Using rVV10 as implemented in the unnamed code, we obtain the maximum gap near the Fermi level and maximum shift of a host atom of 6 point defects in crystals that contain zirconium, shown in the table.

```
crystal     crystal structure                                               defect  max. gap near the Fermi level (eV)  max. shift of a host atom (Å)
Zr3TiSe3S5               P3m1           Zr vacancy (site 2 of 3), cell of 35 atoms                                0.21                          1.431
Zr2Hf3SeS9                 Cm  Hf vacancy (next to 5 S and 1 Se), cell of 29 atoms                                0.98                          0.959
ZrI2Cl2                  P2/c                          I vacancy, cell of 29 atoms                                1.12                          0.679
ZrSnS4                   P2/m  S vacancy (next to 2 Sn and 1 Zr), cell of 23 atoms                                0.51                          0.455
ZrHf3S8                 P-3m1            S vacancy (site 3 of 4), cell of 35 atoms                                0.85                          0.346
ZrTiS4                  P-3m1                  Zr-on-Ti antisite, cell of 24 atoms                                0.27                          0.092
```

With 1.12 eV, the I vacancy in ZrI2Cl2 tops the table in maximum gap near the Fermi level, and the Zr vacancy in Zr3TiSe3S5 comes last with 0.21 eV. Knowing the maximum shift of a host atom of a crystal here says little about its maximum gap near the Fermi level.